This table collects calculated formation energy and band gap for 13 crystals of space group R-3, obtained with LDA in Quantum ESPRESSO. The mean atomic mass is not a result of the calculations but follows from the formula. Measured band gaps are usually larger than those calculated with LDA. The calculations say nothing about whether each crystal can actually be made. Several of them are hypothetical.

| crystal | mean atomic mass (u) | formation energy (eV/atom) | band gap (eV) |
|---|---|---|---|
| La2MgHfO6 | 57.7 | -3.7128 | 4.4 |
| La2AlGaO6 | 47.1 | -3.3922 | 4.3 |
| MgTiO3 | 24.0 | -3.3453 | 3.6 |
| LiNbO3 | 29.6 | -2.8775 | 3.9 |
| Li2NbVO6 | 25.4 | -2.7161 | 1.4 |
| CdTiO3 | 41.7 | -2.5999 | 3.0 |
| SrCaC2O6 | 24.8 | -2.5786 | 4.9 |
| MgGeO3 | 29.0 | -2.5160 | 4.2 |
| Li2NbBiO6 | 41.2 | -2.1689 | 1.6 |
| CaBe3O8 | 16.3 | -1.8262 | 1.9 |
| AuRuC2O6 | 41.8 | -1.0502 | 0.0 |
| PdPt2Te6 | 140.2 | -0.3550 | 0.0 |
| Al10CoMo | 35.4 | -0.1379 | 0.0 |

As a tendency, the formation energy and the band gap move in opposite directions. SrCaC2O6 and MgTiO3 are one exception to this tendency: SrCaC2O6 has the higher formation energy (-2.5786 eV/atom against -3.3453 eV/atom), yet its band gap is larger (4.9 eV against 3.6 eV). Averaged over the 3 crystals that contain magnesium, the formation energy is -3.1914 eV/atom. The remaining crystals average -1.9702 eV/atom.